For 8 crystals of space group P-6m2, the minimum direct gap and formation energy were calculated with PBE, using SIESTA. The results are given in the table below. No calculation was needed for the mean atomic mass, since it follows from the formula.

| crystal | minimum direct gap (eV) | formation energy (eV/atom) | mean atomic mass (u) |
|---|---|---|---|
| Ca2BiBr | 0.3 | -1.311 | 92.3 |
| K2SeO | 0.3 | -0.986 | 43.3 |
| K2Be2BiAs | 0.4 | -0.165 | 63.4 |
| BaLa3Sb3S | 1.0 | -1.258 | 118.9 |
| Lu2Se2S | 1.8 | -1.666 | 108.0 |
| LuYSc2O6 | 3.0 | -3.605 | 45.0 |
| LaYSc2O6 | 3.2 | -3.573 | 41.4 |
| K3BrCl2 | 4.4 | -2.069 | 44.7 |

The formation energy and the minimum direct gap mostly move in opposite directions. A crystal with a higher formation energy usually has a smaller minimum direct gap. One exception: K3BrCl2 has a higher formation energy than LuYSc2O6 (-2.069 eV/atom against -3.605 eV/atom), while the minimum direct gap of K3BrCl2 is larger (4.4 eV against 3.0 eV).